**Mean nearest-neighbour distances of crystals of space group I-4 that contain tellurium**

The table below lists the mean nearest-neighbour distances of 14 crystals of space group I-4 that contain tellurium, as calculated with PBEsol in ABINIT 10.8.3. The mean atomic mass is included for reference. It is derived from the formula, not from the calculations.

```
crystal     mean nearest-neighbour distance (Å)  mean atomic mass (u)
Zn5Te4Se                                  2.540                    92
ZnCu2GeTe4                                2.558                    97
AlInCu2Te4                                2.600                    97
ZnAl2Te4                                  2.636                    90
ZnGa2Te4                                  2.636                   102
In2CuAgTe4                                2.651                   114
ZnAu2GeTe4                                2.653                   130
ZnAg2GeTe4                                2.654                   108
AlGaCdTe4                                 2.661                   103
Ga2HgTe4                                  2.662                   121
AlInCdTe4                                 2.690                   109
GaInAg2Te4                                2.691                   114
ZnIn2Te4                                  2.696                   115
In2CdTe4                                  2.810                   122
```

In2CdTe4 shows the largest mean nearest-neighbour distance in the table (2.810 Å), while the smallest belongs to Zn5Te4Se (2.540 Å). In general, a larger mean nearest-neighbour distance goes together with a higher mean atomic mass.

Not every pair follows this pattern. For GaInAg2Te4 the mean nearest-neighbour distance is 2.691 Å and for ZnAu2GeTe4 it is 2.653 Å, so GaInAg2Te4 has the larger mean nearest-neighbour distance, yet the mean atomic mass of GaInAg2Te4, 114 u, is lower than the 130 u of ZnAu2GeTe4. A further exception is found when AlGaCdTe4 is compared with In2CuAgTe4: AlGaCdTe4 has the larger mean nearest-neighbour distance (2.661 Å against 2.651 Å), yet its mean atomic mass is lower than that of In2CuAgTe4 (103 u against 114 u). With mean nearest-neighbour distance values of 2.653 Å and 2.661 Å, ZnAu2GeTe4 and AlGaCdTe4 are close in this respect. Their mean atomic masses, 130 u and 103 u, are not. The mean nearest-neighbour distance does not change in one direction along the series ZnCu2GeTe4 2.558 Å, ZnAg2GeTe4 2.654 Å, ZnAu2GeTe4 2.653 Å, although only one element is replaced by the next one down its group.